### Calculated band gap, surface energy and ionisation energy of films that contain oxygen

Calculations with PBEsol, run in VASP, supply the band gap, surface energy and ionisation energy of the 7 films that contain oxygen in the table.

<table>
<tr><th>crystal</th><th>crystal structure</th><th>film</th><th>band gap (eV)</th><th>surface energy (J/m²)</th><th>ionisation energy (eV)</th></tr>
<tr><td>MgZnO2(100)</td><td>Pmmn</td><td>7.5 Å</td><td>0.6</td><td>1.969</td><td>4.8</td></tr>
<tr><td>TiO2(001)</td><td>Pbcn</td><td>4.9 Å</td><td>2.5</td><td>1.037</td><td>7.0</td></tr>
<tr><td>ZnSiO3(100)</td><td>C2/m</td><td>5.9 Å</td><td>2.5</td><td>0.742</td><td>6.9</td></tr>
<tr><td>YVO4(100)</td><td>I4_1/amd</td><td>3.6 Å</td><td>3.3</td><td>0.648</td><td>7.0</td></tr>
<tr><td>Li2O(111)</td><td>antifluorite</td><td>13.2 Å</td><td>3.0</td><td>0.598</td><td>3.9</td></tr>
<tr><td>CaV2O6(110)</td><td>C2/m</td><td>13.7 Å</td><td>2.6</td><td>0.524</td><td>7.4</td></tr>
<tr><td>BiVO4(100)</td><td>I4_1/amd</td><td>3.7 Å</td><td>3.2</td><td>0.384</td><td>7.4</td></tr>
</table>

The surface energy and the band gap mostly move in opposite directions in this table. One exception involves YVO4(100) and CaV2O6(110). Although YVO4(100) has the higher surface energy, with 0.648 J/m² against 0.524 J/m², its band gap of 3.3 eV is larger than that of CaV2O6(110), 2.6 eV.